The table lists density of states near the Fermi level and maximum atomic spin moment for 9 crystals that contain tungsten, calculated with LDA in SIESTA. Structures: relaxed with PBEsol prior to the calculations reported here. The mean atomic mass is not a calculated result. It follows from the chemical formula.

```
crystal,structure,mean atomic mass (u),DOS within 0.2 eV of the Fermi level (states/eV per atom),max. spin moment of an atom (μB)
Ba2FeWO6,Fm-3m,61.03,0.220,3.58
Ba2CoWO6,Fm-3m,61.34,0.459,2.53
Ba2CuWO6,Fm-3m,61.80,0.393,0.00
FeCo3Cu3W,P-4m2,75.89,0.933,2.71
Mn2AlW,Heusler,80.17,0.896,0.52
MnFeW4B4,P4/m,88.94,0.501,1.55
Co3W3SiGe2,P-62m,100.18,1.304,0.21
CoNiW4,R-3m,142.16,1.265,0.00
CoCuW4,R-3m,142.97,1.293,0.00
```

Where the density of states near the Fermi level is higher, the mean atomic mass is mostly higher as well. Against the trend, FeCo3Cu3W, although its density of states near the Fermi level (0.933 states/eV per atom) is higher than that of MnFeW4B4 (0.501 states/eV per atom), has a mean atomic mass of 75.89 u, which is lower than the 88.94 u of MnFeW4B4. Although Co3W3SiGe2 and CoCuW4 are close in density of states near the Fermi level, at 1.304 states/eV per atom and 1.293 states/eV per atom, they differ clearly in mean atomic mass, at 100.18 u and 142.97 u. The highest density of states near the Fermi level in the table belongs to Co3W3SiGe2 (1.304 states/eV per atom), the lowest density of states near the Fermi level to Ba2FeWO6 (0.220 states/eV per atom).